Using PBEsol as implemented in VASP, the Fermi velocity, shear modulus and Debye temperature were computed for 7 crystals that contain indium. The table summarizes these values. The column for mean atomic mass comes from the chemical formula alone and not from the calculations.

| crystal | structure | mean Fermi velocity (×10⁵ m/s) | shear modulus (GPa) | mean atomic mass (u) | elastic Debye temperature (K) |
|---|---|---|---|---|---|
| Na2AlIn | F-43m | 6.373 | 17.3 | 46.9 | 261.32 |
| ZrZn2In | P4/mmm | 6.115 | 64.9 | 84.2 | 363.15 |
| LuInCu2 | Heusler | 7.257 | 46.4 | 104.2 | 275.79 |
| SrIn2 | P6/mmm | 7.899 | 23.7 | 105.8 | 212.01 |
| InSn | NiAs type | 10.417 | 9.3 | 116.8 | 128.71 |
| LuIn2Ge | P4/mmm | 7.586 | 30.4 | 119.3 | 217.78 |
| LuInPd2 | Heusler | 7.384 | 40.3 | 125.7 | 238.55 |

Crystals with a higher Debye temperature tend to have a lower Fermi velocity, although the relation is not strict. The comparison of LuInCu2 with Na2AlIn runs against this pattern. Although LuInCu2 has a higher Debye temperature (275.79 K versus 261.32 K), its Fermi velocity of 7.257 ×10⁵ m/s is higher than that of Na2AlIn (6.373 ×10⁵ m/s). Of all the entries, InSn shows the lowest Debye temperature and ZrZn2In the highest, with values of 128.71 K and 363.15 K respectively.